### Calculated outward shift of the neighbours, defect formation energy and maximum shift of a host atom for point defects in crystals that contain selenium

Here you will find calculated values of the outward shift of the neighbours, defect formation energy and maximum shift of a host atom for 14 point defects in crystals that contain selenium. The calculations were done with PET-OMat-S+D3(BJ) in UPET 0.3.1.

```
crystal	crystal structure	defect	mean outward shift of neighbours (Å)	defect formation energy (eV)	max. shift of a host atom (Å)
In2SeS	R3m	In vacancy (next to 1 In and 3 Se), cell of 27 atoms	-0.805	2.023	1.24
GaInSe2	P-6m2	Se-on-Ga antisite, cell of 32 atoms	0.151	2.045	0.68
GaIn3Se2S2	R3m	S-on-Ga antisite, +2.4% biaxial strain in the (0001) plane, cell of 32 atoms	0.143	1.403	0.51
Al2SeS	P-6m2	Al-on-Se antisite, cell of 32 atoms	0.356	3.600	0.39
Ga4TeSeS2	P3m1	Te-on-Ga antisite (site 4 of 4), cell of 32 atoms	0.241	2.976	0.37
Cd3Te2Se	P3m1	Cd vacancy (next to 1 Se and 3 Te), cell of 23 atoms	-0.256	2.449	0.34
WTeSe	P-6m2	W vacancy (next to 6 Te), cell of 23 atoms	-0.082	1.942	0.29
HfSeS	P3m1	Se vacancy, cell of 26 atoms	0.265	3.123	0.27
Ga2In2TeSe3	P3m1	In-on-Ga antisite (next to 1 In and 3 Se), cell of 32 atoms	0.128	-0.019	0.17
WMoSe2S2	P-6m2	S-on-W antisite, cell of 24 atoms	0.061	4.208	0.12
BiSb3Te3Se3	R3m	Sb-on-Se antisite (next to 3 Sb), cell of 30 atoms	-0.014	0.662	0.08
WSe2	P6_3/mmc	W vacancy, −4.5% biaxial strain in the (0001) plane, cell of 23 atoms	-0.069	2.560	0.07
WMo3Se8	P-6m2	Se vacancy (site 1 of 4), cell of 35 atoms	-0.059	3.425	0.07
GaIn3Se3S	P3m1	Se-on-S antisite, cell of 32 atoms	0.029	0.224	0.03
```

The largest maximum shift of a host atom in the table belongs to the In vacancy in In2SeS, at 1.24 Å. The smallest belongs to the Se-on-S antisite in GaIn3Se3S, at 0.03 Å. The maximum shift of a host atom does not follow the outward shift of the neighbours in any clear way here.

For all defects, the charge is zero and the energy is based on exchanging atoms with the pure elements.